We look at 8 crystals that contain cadmium. The table gives their band gaps. The values were calculated in Quantum ESPRESSO 7.5 with BLYP. Structure relaxation was done earlier, with r2SCAN. Note the mean atomic mass column. It is taken from the formula, not from the calculations.

| crystal | structure | mean atomic mass (u) | band gap (eV) |
|---|---|---|---|
| Mg2ZnCdS2O2 | Pm | 40.3 | 1.4 |
| Mg2ZnCdTeSO2 | Pm | 52.3 | 0.0 |
| LiLaCdAs2 | Pmmm | 81.6 | 0.0 |
| CaCdBiF | P4/nmm | 95.1 | 0.2 |
| LiLaCdSb2 | Pmmm | 100.4 | 0.0 |
| CdHgAs4 | F222 | 102.1 | 0.0 |
| Cd4Te3Se | Amm2 | 113.9 | 0.3 |
| CdPbSe2 | P3m1 | 119.4 | 1.0 |

There is no clear connection between the band gap and the mean atomic mass in these data.